### Mean nearest-neighbour distances of crystals of two elements

Calculated values only: mean nearest-neighbour distances of 12 crystals of two elements, obtained with SIESTA at the PBE level. Mean atomic masses come from the formulas, not from the calculations.

| crystal | structure | mean nearest-neighbour distance (Å) | mean atomic mass (u) |
|---|---|---|---|
| Rb3Bi | P6_3/mmc | 3.7894 | 116.35 |
| Al3Cu | Cu3Au type | 2.7798 | 36.12 |
| CuMo3 | R-3m | 2.7288 | 87.85 |
| SrC2 | C2/c | 1.7803 | 37.21 |
| NaPt2 | cubic Laves | 2.8329 | 137.72 |
| V3Sb | Pm-3n | 2.5499 | 68.65 |
| NiRu | R-3m | 2.5542 | 79.88 |
| TiS | NiAs type | 2.4875 | 39.96 |
| In2Se3 | R-3c | 2.7551 | 93.31 |
| GaIn7 | Cmmm | 3.2619 | 109.18 |
| In2Ag | P6/mmm | 3.0379 | 112.50 |
| LaPb3 | Cu3Au type | 3.5314 | 190.13 |

Between SrC2 (1.7803 Å) and Rb3Bi (3.7894 Å) lies the whole spread of mean nearest-neighbour distance in this table. A larger mean nearest-neighbour distance tends to come with a higher mean atomic mass in this set.

Not every pair fits. Al3Cu has 2.7798 Å for the mean nearest-neighbour distance and V3Sb has 2.5499 Å, but the mean atomic mass of Al3Cu (36.12 u) is lower than that of V3Sb (68.65 u). A further exception: GaIn7 has the larger mean nearest-neighbour distance (3.2619 Å against 2.8329 Å for NaPt2), but its mean atomic mass (109.18 u) is lower than the 137.72 u of NaPt2. Compare Al3Cu and NaPt2. Their mean nearest-neighbour distances almost match (2.7798 Å, 2.8329 Å), while their mean atomic masses differ clearly (36.12 u, 137.72 u).